Crystals that contain chlorine: calculated formation energy, density and mean nearest-neighbour distance

For 12 crystals that contain chlorine, the formation energy, density and mean nearest-neighbour distance were calculated with r2SCAN in the unnamed plane-wave code. The values are collected in the following table. Unlike the other columns, the mean atomic mass is obtained from the formula rather than from the calculations.

| crystal | mean atomic mass (u) | formation energy (eV/atom) | density (g/cm³) | mean nearest-neighbour distance (Å) |
|---|---|---|---|---|
| Au4N3Cl3 (C2) | 93.6 | 0.758 | 8.35 | 2.13 |
| Au2BiCl (R3m) | 159.6 | 0.051 | 9.60 | 2.52 |
| Ag2Cl3 (R-3c) | 64.4 | -0.576 | 4.68 | 2.63 |
| AgCl (rock salt) | 71.7 | -0.643 | 5.58 | 2.77 |
| KAg2Cl3 (Immm) | 60.2 | -1.148 | 4.15 | 2.76 |
| Na3LiH8Cl4O4 (C2/m) | 14.5 | -1.458 | 1.83 | 1.48 |
| Cs2HgGeCl6 (Amm2) | 75.2 | -1.482 | 4.04 | 2.77 |
| Cs2InAgBr3Cl3 (Cmmm) | 83.5 | -1.533 | 4.30 | 2.82 |
| K2LuAgCl6 (Fm-3m) | 57.4 | -2.058 | 3.30 | 2.80 |
| Cs2YCuCl6 (Fm-3m) | 63.1 | -2.130 | 3.72 | 2.79 |
| Li2ClF (P3m1) | 17.1 | -2.502 | 1.89 | 1.99 |
| Na3ClF2 (C2/c) | 23.7 | -2.581 | 2.51 | 2.33 |

- A crystal with a higher density usually also has a higher mean atomic mass, with some exceptions.
- One counterexample is Ag2Cl3, whose density of 4.68 g/cm³ is higher than that of Cs2HgGeCl6 (4.04 g/cm³). Its mean atomic mass of 64.4 u is nevertheless lower than the 75.2 u found for Cs2HgGeCl6.
- The lower density of Cs2HgGeCl6 despite its heavier atoms follows from its volume per atom, 30.9 Å³ compared with 22.9 Å³ for Ag2Cl3.
- Among these crystals, Au2BiCl has the highest density, at 9.60 g/cm³, and Na3LiH8Cl4O4 the lowest, at 1.83 g/cm³.